# Calculated mean nearest-neighbour distance, formation energy and density for crystals that contain oxygen

We calculated the mean nearest-neighbour distance, formation energy and density of 9 crystals that contain oxygen with MACE-MPA-0. The calculations were run in MACE, and the results are collected in the table below. The mean atomic mass is not a result of the calculations. It follows directly from the chemical formula.

```json
[
  {"crystal": "SrAu2SnO4", "structure": "P-3m1", "mean nearest-neighbour distance (Å)": 2.094, "mean atomic mass (u)": 83, "formation energy (eV/atom)": -1.216, "density (g/cm³)": 7.77},
  {"crystal": "Zr2HfO6", "structure": "I4/mmm", "mean nearest-neighbour distance (Å)": 2.217, "mean atomic mass (u)": 51, "formation energy (eV/atom)": -3.521, "density (g/cm³)": 7.49},
  {"crystal": "Zr2HfTiO8", "structure": "I-4", "mean nearest-neighbour distance (Å)": 1.985, "mean atomic mass (u)": 45, "formation energy (eV/atom)": -3.465, "density (g/cm³)": 6.52},
  {"crystal": "TiSnO4", "structure": "R-3m", "mean nearest-neighbour distance (Å)": 2.135, "mean atomic mass (u)": 38, "formation energy (eV/atom)": -2.231, "density (g/cm³)": 6.16},
  {"crystal": "Sr3LaTaAl3O12", "structure": "Amm2", "mean nearest-neighbour distance (Å)": 2.063, "mean atomic mass (u)": 43, "formation energy (eV/atom)": -3.157, "density (g/cm³)": 6.01},
  {"crystal": "BaSrScSbO6", "structure": "R3", "mean nearest-neighbour distance (Å)": 2.169, "mean atomic mass (u)": 49, "formation energy (eV/atom)": -2.832, "density (g/cm³)": 5.82},
  {"crystal": "Ca2CdO3", "structure": "P-3m1", "mean nearest-neighbour distance (Å)": 2.394, "mean atomic mass (u)": 40, "formation energy (eV/atom)": -2.466, "density (g/cm³)": 4.79},
  {"crystal": "Li3Cu5O4", "structure": "C2", "mean nearest-neighbour distance (Å)": 1.846, "mean atomic mass (u)": 34, "formation energy (eV/atom)": -1.002, "density (g/cm³)": 4.31},
  {"crystal": "Li6CO", "structure": "P-6m2", "mean nearest-neighbour distance (Å)": 2.153, "mean atomic mass (u)": 9, "formation energy (eV/atom)": -0.397, "density (g/cm³)": 1.46}
]
```

The mean nearest-neighbour distance ranges from 1.846 Å for Li3Cu5O4 to 2.394 Å for Ca2CdO3. Knowing the formation energy of a crystal here tells one little about its mean nearest-neighbour distance.